**Calculated density, volume per atom and maximum atomic spin moment of crystals that contain nickel**

Listed below are the density, volume per atom and maximum atomic spin moment of 7 crystals that contain nickel, as calculated using PBE+D3(BJ) and the GPAW code. Unlike the other columns, the mean atomic mass is determined by the formula alone and is not a result of the calculations.

| crystal | structure | mean atomic mass (u) | density (g/cm³) | volume per atom (Å³) | max. spin moment of an atom (μB) |
|---|---|---|---|---|---|
| NiICl | R3m | 73.7 | 5.12 | 23.920 | 1.35 |
| NiBr2 | R-3m | 72.8 | 5.22 | 23.180 | 1.40 |
| NiIrCl6 | C2 | 58.0 | 4.46 | 21.567 | 1.16 |
| NiBrCl | R3m | 58.0 | 4.52 | 21.336 | 1.44 |
| NiCl2 | R-3m | 43.2 | 3.67 | 19.572 | 1.48 |
| Ga2NiS4 | P-3m1 | 46.6 | 3.99 | 19.392 | 1.28 |
| CdNiO4 | Amm2 | 39.2 | 6.08 | 10.695 | 0.11 |

The data suggest that the volume per atom is generally larger in crystals whose mean atomic mass is higher. An exception is Ga2NiS4: its mean atomic mass (46.6 u) is higher than that of NiCl2 (43.2 u), yet its volume per atom (19.392 Å³) is smaller than that of NiCl2 (19.572 Å³). The largest volume per atom in the table is that of NiICl, at 23.920 Å³, whereas CdNiO4, at 10.695 Å³, has the smallest. Those 4 crystals that contain chlorine show a mean volume per atom of 21.599 Å³, whereas the others show 17.756 Å³.